Calculated net spin moment per atom outside the frozen 4f shells and volume per atom of crystals that contain iron

The table lists the net spin moment per atom outside the frozen 4f shells and volume per atom of 8 crystals that contain iron, as calculated with PBE in VASP. The values of mean atomic mass were obtained from the formula, not from the calculations.

| crystal | structure | mean atomic mass (u) | net moment per atom, without frozen 4f (μB) | volume per atom (Å³) |
|---|---|---|---|---|
| PrFe4Cu5Ge4 | I4/mcm | 69 | 0.0 | 14.35 |
| Dy2FeSbAs | Cmcm | 116 | 0.0 | 22.49 |
| Tm4Zr5Fe2As4 | P4/mbm | 103 | 0.0 | 20.32 |
| HoGa3Fe | P4/mmm | 86 | 0.1 | 16.97 |
| Dy8Fe5C12 | C2/m | 69 | 0.2 | 14.21 |
| DyAl2Fe8Cu | I4_1/amd | 61 | 1.4 | 13.52 |
| Sm2Mn6Fe11C3 | R-3m | 58 | 1.4 | 12.29 |
| SmFe10Re2 | Immm | 83 | 1.5 | 13.29 |

The volume per atom ranges from 12.29 Å³ for Sm2Mn6Fe11C3 to 22.49 Å³ for Dy2FeSbAs. Crystals with a larger net spin moment per atom outside the frozen 4f shells tend to have a smaller volume per atom. Against the trend, a larger net spin moment per atom outside the frozen 4f shells is found for HoGa3Fe than for PrFe4Cu5Ge4 (0.1 μB and 0.0 μB), whereas the volume per atom of HoGa3Fe is larger: 16.97 Å³, compared with 14.35 Å³.